## Point defects in crystals that contain aluminium: maximum shift of a host atom, defect formation energy and outward shift of the neighbours

Listed below are 16 point defects in crystals that contain aluminium. For each, the maximum shift of a host atom, defect formation energy and outward shift of the neighbours were calculated with PBEsol, using VASP 6.6.1.

```
crystal,crystal structure,defect,max. shift of a host atom (Å),defect formation energy (eV),mean outward shift of neighbours (Å)
AlGa5Sb6,P3m1,"Ga vacancy (site 1 of 5), cell of 35 atoms",0.4,1.88,-0.354
Al2GaAs3,P3m1,"As vacancy (next to 3 Al and 1 Ga), cell of 23 atoms",0.6,3.59,-0.213
Al3GaInP5,R3m,"P vacancy (site 2 of 5), cell of 29 atoms",0.4,4.07,-0.207
Al5SbAs4,I-4m2,"Al vacancy (site 2 of 3), cell of 29 atoms",0.2,3.90,-0.180
Al2SbP,R3m,"Al vacancy (next to 3 P and 1 Sb), cell of 27 atoms",0.6,2.97,-0.135
AlGaIn2Sb4,P-4m2,"Ga-on-In antisite, cell of 32 atoms",0.1,-0.06,-0.126
ZnAlGaO4,R3m,"Ga-on-Zn antisite, cell of 28 atoms",0.1,0.25,-0.086
Al3GaO6,Cm,"O vacancy (site 1 of 6), cell of 29 atoms",0.2,6.56,-0.045
Al3GaP4,Cm,"Al vacancy (site 1 of 3), cell of 31 atoms",0.1,4.78,-0.041
MnAlGe,P4/nmm,"Mn vacancy, cell of 23 atoms",0.1,0.83,-0.036
TaMnAl10,P312,"Al vacancy (site 4 of 5), cell of 35 atoms",0.2,1.35,-0.014
Al2Ga4As3P3,Pm,"Ga-on-Al antisite (site 2 of 2), cell of 24 atoms",0.0,0.31,-0.003
ScAl3C3,P6_3/mmc,"Al vacancy (3-fold site), cell of 41 atoms",0.1,5.79,0.004
AlIr,CsCl type,"Al vacancy, cell of 31 atoms",0.1,2.12,0.010
AlPtMo6,Pm-3,"Pt-on-Al antisite, cell of 32 atoms",0.0,0.67,0.020
Al5Co2,P6_3/mmc,"Al-on-Co antisite (6-fold site), cell of 28 atoms",0.1,4.58,0.112
```

The largest value of the outward shift of the neighbours is 0.112 Å, for the Al-on-Co antisite in Al5Co2. The smallest is -0.354 Å, for the Ga vacancy in AlGa5Sb6. Crystals with a larger maximum shift of a host atom mostly have a smaller outward shift of the neighbours. This is a tendency, and exceptions occur. The Al vacancy in TaMnAl10 and the Ga-on-In antisite in AlGaIn2Sb4 go against this tendency. The Al vacancy in TaMnAl10 has the larger maximum shift of a host atom of the two (0.2 Å against 0.1 Å). Yet its outward shift of the neighbours is larger (-0.014 Å against -0.126 Å). The 4 crystals that contain antimony have a mean outward shift of the neighbours of -0.199 Å. The other crystals have a mean of -0.042 Å. Only neutral defects are considered. Their energies assume exchange of atoms with the pure elements.